Here we have 8 crystals of the Cu3Au type, and for each one the table lists the Fermi velocity, elastic constant C44 and elastic constant C12, which we calculated with PBEsol in Quantum ESPRESSO.

| crystal | mean Fermi velocity (×10⁵ m/s) | C44 (GPa) | C12 (GPa) |
|---|---|---|---|
| InAu3 | 11.7 | 23.69 | 134.2 |
| Ni3Pt | 2.7 | 142.68 | 192.0 |
| PdPt3 | 3.2 | 90.44 | 237.2 |
| NbCd3 | 4.9 | 73.41 | 89.5 |
| AlAu3 | 10.9 | 35.07 | 150.1 |
| LiGa3 | 12.5 | 20.79 | 36.9 |
| GaAu3 | 9.1 | 15.46 | 144.0 |
| YPd3 | 4.1 | 79.78 | 119.0 |

- The Fermi velocity spans from 2.7 ×10⁵ m/s for Ni3Pt up to 12.5 ×10⁵ m/s for LiGa3.
- If you sort by Fermi velocity, the elastic constant C44 mostly goes down, so a higher Fermi velocity tends to come with a lower elastic constant C44.
- If you compare InAu3 with GaAu3, it goes against the trend. InAu3 has the higher Fermi velocity (11.7 ×10⁵ m/s against 9.1 ×10⁵ m/s), and still its elastic constant C44 (23.69 GPa) is higher than that of GaAu3 (15.46 GPa).
- Now follow one series down a group of the periodic table: AlAu3 10.9 ×10⁵ m/s, GaAu3 9.1 ×10⁵ m/s, InAu3 11.7 ×10⁵ m/s. Here the Fermi velocity doesn't move in one direction all the way.